Calculated values of maximum zone-centre phonon frequency without LO shift, Drude plasma energy and Young's modulus across crystals of four elements

We compute the maximum zone-centre phonon frequency without LO shift, Drude plasma energy and Young's modulus of 6 crystals of four elements with PBEsol, using VASP 6.6.1, and collect the results in the table below.

```
crystal   structure  max. phonon at Γ, no LO shift (cm⁻¹)  Drude plasma energy (eV)  Young's modulus (GPa)
HfTiCO       P4/mmm                                 580.2                     6.478                    395
AuPdSnSb       P3m1                                 187.4                     6.463                     82
Ti2VCN2      I4/mmm                                 695.0                     5.741                    497
TiAlCoPt       P4mm                                 397.7                     4.084                     97
TiAlCoRh       P4mm                                 400.8                     3.268                    200
AlCoNiRu      F-43m                                 347.5                     3.263                    199
```

A higher Young's modulus mostly goes with a higher maximum zone-centre phonon frequency without LO shift in this set. One exception is AlCoNiRu: its Young's modulus is higher than that of TiAlCoPt (199 GPa against 97 GPa), yet its maximum zone-centre phonon frequency without LO shift is lower (347.5 cm⁻¹ against 397.7 cm⁻¹). With 497 GPa, Ti2VCN2 reaches the highest Young's modulus of the set. AuPdSnSb marks the other end with 82 GPa.

These results say nothing about whether all the crystals can be made, and several of them are so far only hypothetical.